For 10 point defects in crystals that contain germanium, the maximum shift of a host atom, defect formation energy and maximum gap near the Fermi level were calculated with rVV10 in the unnamed code and are given in the table.

| crystal | crystal structure | defect | max. shift of a host atom (Å) | defect formation energy (eV) | max. gap near the Fermi level (eV) |
|---|---|---|---|---|---|
| GeBi2Te4 | R-3m | Bi vacancy, cell of 27 atoms | 0.28 | 2.2 | 0.691 |
| Ge4TeSeS2 | Pm | Ge-on-Se antisite, cell of 32 atoms | 0.15 | 2.1 | 0.322 |
| Sc2Ge2Te5 | P-3m1 | H interstitial, cell of 37 atoms | 0.11 | 2.1 | 0.497 |
| GeSb2Te2Se2 | R3m | Sb vacancy (next to 6 Se), cell of 27 atoms | 0.39 | 1.3 | 0.295 |
| GeBi4Te7 | P-3m1 | Te-on-Bi antisite (site 1 of 2), cell of 36 atoms | 0.07 | 1.3 | 0.349 |
| Ge4SnTe4S | R3m | H interstitial, cell of 31 atoms | 0.44 | 1.2 | 0.617 |
| GeS2 | Ibam | H interstitial, −2.4% biaxial strain in the (001) plane, cell of 37 atoms | 0.24 | 1.1 | 1.180 |
| Ge2SnPbSe4 | Pm | Cu interstitial, cell of 33 atoms | 0.60 | 0.9 | 0.536 |
| Ge2As2Te5 | P-3m1 | Te-on-As antisite, cell of 36 atoms | 0.25 | 0.7 | 0.295 |
| Ge3SnSe2S2 | Pm | Sn-on-Ge antisite (site 4 of 4), cell of 32 atoms | 0.11 | -0.3 | 0.911 |

The values of maximum shift of a host atom span from 0.60 Å for the Cu interstitial in Ge2SnPbSe4 down to 0.07 Å for the Te-on-Bi antisite in GeBi4Te7. The maximum shift of a host atom and the defect formation energy appear unrelated across these crystals.